## Table of elastic constant C12, Poisson's ratio and elastic constant C44 for crystals with the cubic perovskite structure

Below are elastic constant C12, Poisson's ratio and elastic constant C44 of 11 crystals with the cubic perovskite structure. We calculated them with VASP at the LDA level.

| crystal | C12 (GPa) | Poisson's ratio | C44 (GPa) |
|---|---|---|---|
| PbGeO3 | 139.0 | 0.24 | 152.8 |
| BaVO3 | 133.8 | 0.24 | 143.4 |
| KTaO3 | 82.1 | 0.25 | 100.1 |
| BaZrO3 | 87.7 | 0.25 | 89.5 |
| NaMoO3 | 94.5 | 0.29 | 69.7 |
| LiTaO3 | 75.9 | 0.28 | 68.5 |
| BaPbO3 | 65.9 | 0.26 | 60.0 |
| KZnF3 | 61.6 | 0.31 | 34.6 |
| NaMoS3 | 66.2 | 0.35 | 24.6 |
| SrGeS3 | 39.4 | 0.30 | 24.4 |
| NaMoSe3 | 54.3 | 0.37 | 16.9 |

The Poisson's ratio and the elastic constant C44 tend to move in opposite directions. NaMoO3 and BaPbO3 go against this tendency. NaMoO3 has the higher Poisson's ratio (0.29 against 0.26), but its elastic constant C44 is higher (69.7 GPa against 60.0 GPa).